We computed bulk modulus and formation energy with r2SCAN in VASP for 10 crystals that contain niobium, and the table gives the results.

| crystal | structure | bulk modulus (GPa) | formation energy (eV/atom) |
|---|---|---|---|
| NbO2 | rutile | 258 | -2.8001 |
| Nb4W5 | P-3m1 | 251 | -0.0616 |
| NbPtSi | Pnma | 231 | -0.8641 |
| NbFeP | half-Heusler | 224 | -0.6355 |
| ScNbO4 | P2/c | 180 | -3.4116 |
| NbAs | I4_1md | 171 | -0.7995 |
| NbS | rock salt | 168 | -0.6096 |
| TiNbAl2 | P4/mmm | 138 | -0.4092 |
| BaNbPO2 | P4/mmm | 133 | -2.0861 |
| NbCu3Se4 | I-42m | 71 | -0.4631 |

Sorting the table by formation energy does not bring the bulk modulus into any clear order. The highest formation energy in the table belongs to Nb4W5 (-0.0616 eV/atom), the lowest to ScNbO4 (-3.4116 eV/atom). A mean formation energy of -2.7659 eV/atom holds for the 3 crystals that contain oxygen, while the rest average -0.5489 eV/atom.